Computed outward shift of the neighbours and maximum shift of a host atom for germanium vacancies in crystals that contain germanium

Calculated values of the outward shift of the neighbours and maximum shift of a host atom for 9 germanium vacancies in crystals that contain germanium are summarized below. The calculations used PET-MAD-S 1.6 as implemented in UPET.

```json
[
  {"crystal": "Si5Ge5Pb2", "crystal structure": "P3m1", "defect": "Ge vacancy (site 3 of 5), cell of 35 atoms", "mean outward shift of neighbours (Å)": -0.483, "max. shift of a host atom (Å)": 1.21},
  {"crystal": "SiGe", "crystal structure": "Pmma", "defect": "Ge vacancy, cell of 31 atoms", "mean outward shift of neighbours (Å)": -0.331, "max. shift of a host atom (Å)": 0.42},
  {"crystal": "WSiGe", "crystal structure": "I4mm", "defect": "Ge vacancy, −1% biaxial strain in the (001) plane, cell of 26 atoms", "mean outward shift of neighbours (Å)": -0.050, "max. shift of a host atom (Å)": 0.25},
  {"crystal": "Ti4Si3Ge", "crystal structure": "Fmmm", "defect": "Ge vacancy, cell of 31 atoms", "mean outward shift of neighbours (Å)": -0.042, "max. shift of a host atom (Å)": 0.08},
  {"crystal": "Si5GeC4", "crystal structure": "I-4", "defect": "Ge vacancy, cell of 39 atoms", "mean outward shift of neighbours (Å)": -0.248, "max. shift of a host atom (Å)": 0.32},
  {"crystal": "Si3Ge5", "crystal structure": "Cm", "defect": "Ge vacancy (site 1 of 5), cell of 31 atoms", "mean outward shift of neighbours (Å)": -0.204, "max. shift of a host atom (Å)": 0.33},
  {"crystal": "WGe2", "crystal structure": "I4/mmm", "defect": "Ge vacancy, cell of 47 atoms", "mean outward shift of neighbours (Å)": -0.079, "max. shift of a host atom (Å)": 0.48},
  {"crystal": "Si3Ge3N8", "crystal structure": "R-3m", "defect": "Ge vacancy (4-fold site), cell of 27 atoms", "mean outward shift of neighbours (Å)": 0.180, "max. shift of a host atom (Å)": 0.19},
  {"crystal": "Ge7Sn", "crystal structure": "R3m", "defect": "Ge vacancy (site 1 of 7), cell of 31 atoms", "mean outward shift of neighbours (Å)": -0.395, "max. shift of a host atom (Å)": 0.42}
]
```

Crystals with a larger outward shift of the neighbours tend to have a smaller maximum shift of a host atom, although the trend is not strict. Compared with the Ge vacancy in Si5GeC4, the Ge vacancy in WGe2 has a larger outward shift of the neighbours (-0.079 Å versus -0.248 Å) but a maximum shift of a host atom that is larger (0.48 Å versus 0.32 Å), contrary to the general tendency. The values of the outward shift of the neighbours span a range between the Ge vacancy in Si5Ge5Pb2, at -0.483 Å, and the Ge vacancy in Si3Ge3N8, at 0.180 Å.